Entries: 8 crystals of space group Pnnm. Columns: maximum zone-centre phonon frequency without LO shift, longitudinal speed of sound and Poisson's ratio, as calculated with PET-OMat-S in UPET.

| crystal | max. phonon at Γ, no LO shift (cm⁻¹) | longitudinal speed of sound (km/s) | Poisson's ratio |
|---|---|---|---|
| NiPb2 | 207 | 2.6 | 0.34 |
| Ag2B | 496 | 3.9 | 0.42 |
| Pt2B | 595 | 4.2 | 0.39 |
| CoNiSn2 | 241 | 4.5 | 0.33 |
| PtAs2 | 267 | 4.6 | 0.30 |
| Rh2B | 599 | 5.6 | 0.37 |
| WP2O8 | 1273 | 6.3 | 0.32 |
| MoP2O8 | 1223 | 6.7 | 0.32 |

The maximum zone-centre phonon frequency without LO shift is highest for WP2O8 and lowest for NiPb2, at 1273 cm⁻¹ and 207 cm⁻¹. Where the longitudinal speed of sound is higher, the maximum zone-centre phonon frequency without LO shift is higher in most cases. The comparison between CoNiSn2 and Ag2B breaks the pattern. The longitudinal speed of sound is 4.5 km/s for CoNiSn2 and 3.9 km/s for Ag2B, but the maximum zone-centre phonon frequency without LO shift of CoNiSn2, 241 cm⁻¹, is lower than the 496 cm⁻¹ found for Ag2B.